**Surface energy and mean nearest-neighbour distance of films with (010) faces that contain selenium**

8 films with (010) faces that contain selenium listed. Their surface energy and mean nearest-neighbour distance were calculated with PBEsol, run in GPAW 26.7.0.

| crystal | crystal structure | film | surface energy (J/m²) | mean nearest-neighbour distance (Å) |
|---|---|---|---|---|
| TiSe(010) | Pnma | 3.4 Å | 0.823 | 2.540 |
| Pt2Se3S(010) | Cm | 3.7 Å | 0.679 | 2.273 |
| Ga2Se3(010) | Cc | 11.7 Å | 0.405 | 2.379 |
| Cd3Se2S(010) | Imm2 | 12.7 Å | 0.341 | 2.536 |
| PdSe2(010) | Pa-3 | 6.3 Å | 0.329 | 2.464 |
| Ge3Sn2Te4Se(010) | Cm | 8.5 Å | 0.285 | 2.750 |
| Ge4SnTe3Se2(010) | Cm | 4.1 Å | 0.278 | 2.680 |
| Cd5Te4Se(010) | R3m | 9.1 Å | 0.265 | 2.709 |

The mean nearest-neighbour distance of Ge3Sn2Te4Se(010) is the largest here, 2.750 Å. That of Pt2Se3S(010) is the smallest, 2.273 Å. Mean nearest-neighbour distance and surface energy tend to move in opposite directions here. There are exceptions. One case that does not fit: TiSe(010) against Ga2Se3(010). The mean nearest-neighbour distance of TiSe(010) is larger (2.540 Å against 2.379 Å). Its surface energy is higher (0.823 J/m² against 0.405 J/m²). Mean nearest-neighbour distance is almost equal for TiSe(010) and Cd3Se2S(010), at 2.540 Å and 2.536 Å. But surface energy is 0.823 J/m² for TiSe(010) and 0.341 J/m² for Cd3Se2S(010).